## Calculated distance to the site's neighbours and change in volume per atom of point defects in crystals that contain niobium

The distance to the site's neighbours and change in volume per atom shown below were computed for 11 point defects in crystals that contain niobium using HSE06 in the unnamed plane-wave code.

```json
[
  {"crystal": "Nb3Sn", "crystal structure": "Pm-3n", "defect": "Zr-doped, cell of 32 atoms", "mean distance to neighbours (Å)": 3.1172, "change in volume (%)": 0.8},
  {"crystal": "Nb3Si", "crystal structure": "Pm-3n", "defect": "Al-doped, cell of 32 atoms", "mean distance to neighbours (Å)": 2.8960, "change in volume (%)": 0.7},
  {"crystal": "NbC", "crystal structure": "rock salt", "defect": "W-doped, cell of 32 atoms", "mean distance to neighbours (Å)": 2.2034, "change in volume (%)": -0.6},
  {"crystal": "La3NbO7", "crystal structure": "Pnma", "defect": "Y-doped, cell of 44 atoms", "mean distance to neighbours (Å)": 2.3260, "change in volume (%)": -0.9},
  {"crystal": "KNbO3", "crystal structure": "Amm2", "defect": "Ba-doped, cell of 30 atoms", "mean distance to neighbours (Å)": 2.8077, "change in volume (%)": -1.5},
  {"crystal": "NbN", "crystal structure": "WC type", "defect": "Ru-doped, cell of 36 atoms", "mean distance to neighbours (Å)": 2.3077, "change in volume (%)": -0.2},
  {"crystal": "NbB", "crystal structure": "Cmcm", "defect": "Al-doped, cell of 28 atoms", "mean distance to neighbours (Å)": 2.0983, "change in volume (%)": 3.2},
  {"crystal": "NbInO4", "crystal structure": "P2/c", "defect": "Ge-doped, cell of 24 atoms", "mean distance to neighbours (Å)": 2.0465, "change in volume (%)": -2.4},
  {"crystal": "NbTl3S4", "crystal structure": "I-43m", "defect": "16.7% Hg", "mean distance to neighbours (Å)": 2.9432, "change in volume (%)": -3.3},
  {"crystal": "Ba2Nb5O9", "crystal structure": "P4/mmm", "defect": "W-doped, cell of 32 atoms", "mean distance to neighbours (Å)": 2.0723, "change in volume (%)": -0.7},
  {"crystal": "HfNb3Mo2N6", "crystal structure": "P3m1", "defect": "4.17% O", "mean distance to neighbours (Å)": 2.2918, "change in volume (%)": 0.5}
]
```

The largest distance to the site's neighbours in the table belongs to Zr-doped Nb3Sn (3.1172 Å), and the smallest to Ge-doped NbInO4 (2.0465 Å). For these crystals, the distance to the site's neighbours and the change in volume per atom appear to vary independently of one another. Although the distance to the site's neighbours of Al-doped NbB (2.0983 Å) is close to that of W-doped Ba2Nb5O9 (2.0723 Å), the change in volume per atom is quite different: 3.2 % for Al-doped NbB against -0.7 % for W-doped Ba2Nb5O9.